# A table of crystals that contain tellurium with their minimum direct gaps

For this exercise, the minimum direct gaps of 9 crystals that contain tellurium were calculated with GLLB-SC, using GPAW, and collected in the table below. The calculations started from structures that had been relaxed with PBEsol. Only the mean atomic mass was independent of the calculations, being fixed by the formula of each crystal.

| crystal | mean atomic mass (u) | minimum direct gap (eV) |
|---|---|---|
| ZnBeTeS (Cm) | 58.51 | 2.9 |
| MgTe (zinc blende) | 75.95 | 4.5 |
| CaZnTeSe (R3m) | 78.01 | 2.6 |
| Li2Zn3Te4 (P-43m) | 80.05 | 2.3 |
| CaTe (rock salt) | 83.84 | 4.1 |
| MgCd5TeSe5 (Cm) | 92.40 | 1.5 |
| ZnCdTe2 (I-42d) | 108.25 | 1.7 |
| GeSnTe2 (Cm) | 111.63 | 0.5 |
| ZnCd7Te8 (P3m1) | 117.07 | 1.4 |

Crystals with a larger minimum direct gap mostly had a lower mean atomic mass, though the tendency was not strict. This did not hold for CaTe and CaZnTeSe. Although the minimum direct gap was larger for CaTe (4.1 eV) than for CaZnTeSe (2.6 eV), the mean atomic mass of CaTe (83.84 u) was higher than that of CaZnTeSe (78.01 u). The minimum direct gap was largest for MgTe and smallest for GeSnTe2, with values of 4.5 eV and 0.5 eV.